# Crystals that contain rhenium, calculated densities of states near the Fermi level

Below are calculated values of the densities of states near the Fermi level for 11 crystals that contain rhenium. The method throughout was LDA, run in GPAW. These runs used structures relaxed previously with r2SCAN. The column of mean atomic mass comes from the chemical formula, not from the calculations.

```
crystal  structure  mean atomic mass (u)  DOS within 0.2 eV of the Fermi level (states/eV per atom)
TaReW         Amm2                 183.7                                                        0.5
AlRe2B2       Cmmm                  84.2                                                        0.3
V3Re        P4/mmm                  84.8                                                        1.1
NbRe          Cmmm                 139.6                                                        0.6
Cr3Re       P4/mmm                  85.5                                                        1.1
HfNbRe2       C2/m                 161.0                                                        0.6
Co2ReGe    Heusler                  94.2                                                        2.0
ReW3        P4/mmm                 184.4                                                        0.7
ReMo3       P4/mmm                 118.5                                                        0.9
TiReGe       P-62m                 102.2                                                        0.2
TaNbRe2       C2/m                 161.6                                                        0.6
```

Density of states near the Fermi level runs from 0.2 states/eV per atom for TiReGe up to 2.0 states/eV per atom for Co2ReGe. Mean atomic mass and density of states near the Fermi level do not appear to be connected in any clear way across these crystals. AlRe2B2 and Cr3Re have almost the same mean atomic mass (84.2 u and 85.5 u), yet their values of density of states near the Fermi level differ clearly: 0.3 states/eV per atom against 1.1 states/eV per atom.